Computed values for crystals that contain phosphorus: band gap and volume per atom

The table covers 15 crystals that contain phosphorus. Its columns give the band gap and volume per atom, as calculated with r2SCAN in VASP.

| crystal | band gap (eV) | volume per atom (Å³) |
|---|---|---|
| Li6PBrO5 (F-43m) | 6.3 | 10.83 |
| GaBPN (Pmc2_1) | 0.8 | 11.82 |
| VNiP (half-Heusler) | 0.0 | 13.30 |
| NiP2 (Pa-3) | 0.0 | 13.39 |
| Ti2P (P-62m) | 0.0 | 14.72 |
| B4Sb3P (P-43m) | 0.9 | 16.32 |
| InB5Sb4P2 (P3m1) | 0.0 | 18.21 |
| Li4PbP2 (R-3m) | 0.0 | 19.08 |
| Sc2PCl (Fmmm) | 0.0 | 20.37 |
| Ga2InAsP2 (Cc) | 1.3 | 22.72 |
| GaIn3P4 (P3m1) | 0.8 | 24.35 |
| Cd2GeSnAsP3 (P1) | 0.7 | 24.65 |
| Al6Sb3As2P (Pmm2) | 0.8 | 25.56 |
| ZnSnSbP (Cc) | 0.5 | 26.68 |
| Mg4PI5 (P-62m) | 1.8 | 34.93 |

The smallest volume per atom is found for Li6PBrO5, with 10.83 Å³. The largest is found for Mg4PI5, with 34.93 Å³. In this table, the band gap and the volume per atom show no clear relation.